**A comparison of formation energy, density and mean nearest-neighbour distance in crystals that contain nitrogen**

Listed below are the formation energy, density and mean nearest-neighbour distance of 17 crystals that contain nitrogen, as obtained from calculations at the r2SCAN level with VASP 6.6.1. The mean atomic mass requires no calculation of the kind reported here, since it is fixed by the chemical formula.

<table>
<tr><th>crystal</th><th>structure</th><th>formation energy (eV/atom)</th><th>density (g/cm³)</th><th>mean nearest-neighbour distance (Å)</th><th>mean atomic mass (u)</th></tr>
<tr><td>Ta2W2CN3</td><td>Imm2</td><td>-0.75</td><td>15.34</td><td>2.1964</td><td>97.95</td></tr>
<tr><td>Hf5S2N5</td><td>C2/m</td><td>-1.87</td><td>9.98</td><td>2.2240</td><td>85.55</td></tr>
<tr><td>Ta2NbN3</td><td>R32</td><td>-1.36</td><td>12.70</td><td>2.2238</td><td>82.80</td></tr>
<tr><td>Ta3V3C2N</td><td>P3</td><td>-0.74</td><td>11.08</td><td>2.0655</td><td>81.52</td></tr>
<tr><td>WMoN2</td><td>Pmma</td><td>-0.39</td><td>12.70</td><td>2.1724</td><td>76.95</td></tr>
<tr><td>Ta3BiN4O4</td><td>Cm</td><td>-1.51</td><td>8.49</td><td>1.9661</td><td>72.65</td></tr>
<tr><td>Al4Ga3As6N</td><td>R3m</td><td>-0.46</td><td>4.41</td><td>2.3405</td><td>55.76</td></tr>
<tr><td>YNbN2</td><td>P-6m2</td><td>-1.54</td><td>7.07</td><td>2.2791</td><td>52.46</td></tr>
<tr><td>TiNb2Mo3N6</td><td>P3m1</td><td>-0.94</td><td>8.20</td><td>2.1739</td><td>50.46</td></tr>
<tr><td>Ag3NO4</td><td>P-43n</td><td>-0.07</td><td>6.67</td><td>1.7553</td><td>50.20</td></tr>
<tr><td>Zn3MoN4</td><td>P2_1</td><td>-0.24</td><td>5.80</td><td>1.8793</td><td>43.51</td></tr>
<tr><td>ZrZn4SiGeSnN8</td><td>P1</td><td>-0.63</td><td>5.84</td><td>1.8928</td><td>42.76</td></tr>
<tr><td>BaHfN2O8</td><td>P-3m1</td><td>-1.43</td><td>4.89</td><td>1.5440</td><td>39.32</td></tr>
<tr><td>Ca2MgAsN</td><td>P4/mmm</td><td>-1.17</td><td>3.34</td><td>2.4300</td><td>38.68</td></tr>
<tr><td>Al3B3Sb2PN3</td><td>P31m</td><td>-0.48</td><td>4.45</td><td>1.8293</td><td>35.82</td></tr>
<tr><td>ZrTi4N5</td><td>I4/m</td><td>-1.94</td><td>5.80</td><td>2.0986</td><td>35.27</td></tr>
<tr><td>YSc6GaN8</td><td>C2</td><td>-1.87</td><td>4.80</td><td>2.2199</td><td>33.78</td></tr>
</table>

Ta2W2CN3 shows the highest density in the set, 15.34 g/cm³, while the lowest density, 3.34 g/cm³, is found for Ca2MgAsN. The data suggest a general tendency: where the mean atomic mass is higher, the density is usually higher too. Al4Ga3As6N and ZrZn4SiGeSnN8 go against this tendency. Al4Ga3As6N has the higher mean atomic mass of the two (55.76 u against 42.76 u). Yet its density is lower: 4.41 g/cm³ against 5.84 g/cm³. The heavier atoms of Al4Ga3As6N are offset by the volume they occupy, 21.0 Å³ per atom against 12.2 Å³ for ZrZn4SiGeSnN8. For this reason Al4Ga3As6N is the less dense crystal. Crystals that contain tantalum, 4 in number, show a mean density of 11.90 g/cm³, while the others show 6.46 g/cm³.